This entry collects the electron affinity and minimum direct gap of 7 sheets that contain antimony. All values come from HSE06 calculations run in VASP. The crystal structures used here had been relaxed beforehand with r2SCAN+D3(BJ).

| crystal | form | electron affinity (eV) | minimum direct gap (eV) |
|---|---|---|---|
| Sb2Te3 | single layer | 4.184 | 1.2 |
| Sb2TeSe2 | parallel, Se over Se | 4.583 | 1.1 |
| BiSbTe2Se | 2 layers | 4.441 | 0.9 |
| Sb2Se3 | 3 layers | 4.892 | 0.5 |
| SbI3 | 2 layers | 3.825 | 2.8 |
| Sb6Te7Se2 | single layer | 4.311 | 1.2 |
| Bi4Sb2Te9 | 2 layers | 4.351 | 0.9 |

No crystal here exceeds SbI3 in minimum direct gap, and none falls below Sb2Se3, whose value of 0.5 eV compares with 2.8 eV for SbI3. As a rule, though with exceptions, a crystal whose minimum direct gap is larger has a smaller electron affinity.

Compare Sb2TeSe2 with Bi4Sb2Te9. The former has the larger minimum direct gap, 1.1 eV against 0.9 eV, but its electron affinity is larger, 4.583 eV against 4.351 eV. A mean minimum direct gap of 0.9 eV is found for the 4 crystals that contain selenium, compared with 1.6 eV for all other entries.